**Point defects in crystals that contain selenium: defect formation energy and gap between filled and empty levels**

Here are 14 point defects in crystals that contain selenium with their defect formation energy and gap between filled and empty levels. The values were calculated with PBEsol, using VASP.

```
crystal       crystal structure                                             defect  defect formation energy (eV)  gap between filled and empty levels (eV)
Cd4Se3S                      Cm         Cd vacancy (site 1 of 4), cell of 31 atoms                         3.369                                      0.00
WTeSe                         –                 W vacancy, sheet, cell of 35 atoms                         4.357                                      0.00
HfTeSe                        –         Te-on-Se antisite, sheet, cell of 36 atoms                         0.839                                      0.00
SnPbSe2                    R-3m                Pb-on-Sn antisite, cell of 28 atoms                        −0.184                                      0.06
Zn3Hg3TeSe5                P3m1                  Hg interstitial, cell of 37 atoms                         0.951                                      0.08
Cd3HgSe4                    R3m                Se-on-Hg antisite, cell of 32 atoms                         1.684                                      0.15
Sb4Se5S                       –  Se vacancy (site 2 of 3), sheet, cell of 19 atoms                         1.311                                      0.26
Cd3TeSeS                   P3m1                       Se vacancy, cell of 23 atoms                         2.777                                      0.38
Zn3Cd3Te4Se2               P3m1                  Te interstitial, cell of 37 atoms                         1.434                                      0.40
VCu3Se4                   P-43m                  Se interstitial, cell of 33 atoms                         2.007                                      0.50
PtSeS                         –                Se vacancy, sheet, cell of 35 atoms                         1.854                                      0.89
MoSeS                         –                 S vacancy, sheet, cell of 35 atoms                         3.104                                      1.05
Ga2Se3                       Cc         Se vacancy (site 2 of 3), cell of 29 atoms                         0.481                                      1.19
Na2SeO4                    Fddd                        O vacancy, cell of 27 atoms                         1.344                                      3.04
```

The defect formation energy is highest for the W vacancy in WTeSe (4.357 eV) and lowest for the Pb-on-Sn antisite in SnPbSe2 (−0.184 eV). I could not find any clear connection between the defect formation energy and the gap between filled and empty levels in these crystals.

We treat the defects as neutral, and the energies assume atoms are exchanged with the pure elements.